### Mean nearest-neighbour distance, formation energy and density for a set of crystals that contain indium

For 10 crystals that contain indium, mean nearest-neighbour distance, formation energy and density were calculated with PBE+D3(BJ) using CP2K. The results are given below. Unlike the other columns, the mean atomic mass does not come from the calculations but from the formula.

```
crystal	mean nearest-neighbour distance (Å)	formation energy (eV/atom)	density (g/cm³)	mean atomic mass (u)
AlGa3In2As6 (Cm)	2.49	-0.2582	5.11	76
In5As3P2 (Imm2)	2.59	-0.1858	5.18	86
AlIn2SbAs2 (P3m1)	2.59	-0.1398	5.09	88
SrGaIn (Pnma)	3.00	-0.4866	5.72	91
In4SbAs2P (Pmm2)	2.63	-0.1380	5.35	95
In6SbAs5 (P3m1)	2.66	-0.1333	5.50	99
KInTe2 (I4/mcm)	3.05	-0.7283	5.07	102
In3SbAs2 (Imm2)	2.68	-0.1296	5.51	103
In3Sn (I4/mmm)	3.31	0.0024	7.20	116
InBi (P4/nmm)	3.16	-0.0122	8.99	162
```

A higher density mostly goes with a higher formation energy in this table. Compared with AlIn2SbAs2, SrGaIn has a higher density (5.72 g/cm³ against 5.09 g/cm³) but a lower formation energy (-0.4866 eV/atom against -0.1398 eV/atom), contrary to the tendency. AlGa3In2As6 and KInTe2 have nearly the same density (5.11 g/cm³ and 5.07 g/cm³) but clearly different formation energies (-0.2582 eV/atom and -0.7283 eV/atom).